Results for crystals that contain oxygen: shear modulus, formation energy and longitudinal speed of sound

This table summarises the shear modulus, formation energy and longitudinal speed of sound of 8 crystals that contain oxygen. Each value comes from a MACE-MPA-0 calculation run in MACE 0.3.16.

| crystal | structure | shear modulus (GPa) | formation energy (eV/atom) | longitudinal speed of sound (km/s) |
|---|---|---|---|---|
| NaSbO2 | C2/c | 18.9 | -1.6548 | 3.688 |
| GeSnO4 | Pmmm | 98.2 | -1.7284 | 7.126 |
| Li4MgPbO4 | C2/m | 37.0 | -1.7923 | 5.239 |
| AlInCdO4 | Imma | 56.2 | -2.0600 | 5.996 |
| Al3BiO6 | R3 | 83.5 | -2.5867 | 6.740 |
| KNbO3 | cubic perovskite | 101.3 | -2.5905 | 8.107 |
| BaTaO3 | cubic perovskite | 72.1 | -2.9957 | 5.481 |
| BaCaHf2O6 | Fm-3m | 95.6 | -3.4591 | 6.343 |

As a rule, though not in every case, the shear modulus is higher where the longitudinal speed of sound is higher. The tendency does not hold for AlInCdO4 and BaTaO3. The longitudinal speed of sound is 5.996 km/s for AlInCdO4 and 5.481 km/s for BaTaO3, while the shear modulus is 56.2 GPa and 72.1 GPa respectively, so the shear modulus of AlInCdO4 is lower. The highest longitudinal speed of sound in the table belongs to KNbO3, at 8.107 km/s, and the lowest to NaSbO2, at 3.688 km/s.

These results say nothing about whether every crystal listed can actually be made. Some are known only as calculated structures.